Crystals of space group P4/nmm: calculated Fermi velocity and volume per atom

We calculated the Fermi velocity and volume per atom of 7 crystals of space group P4/nmm with r2SCAN in GPAW, and the table collects the results.

```
crystal  mean Fermi velocity (×10⁵ m/s)  volume per atom (Å³)
CuMo                                4.5                 13.94
CuW                                 4.5                 14.08
RuW                                 4.2                 14.88
TaCu                                3.3                 15.10
TiGa                                2.7                 16.30
NbAg                                4.2                 17.75
InBi                                6.2                 31.36
```

The Fermi velocity does not follow the volume per atom in any clear way here. Of the crystals listed, 3 contain copper. Their mean volume per atom is 14.37 Å³, compared with 20.07 Å³ for the others.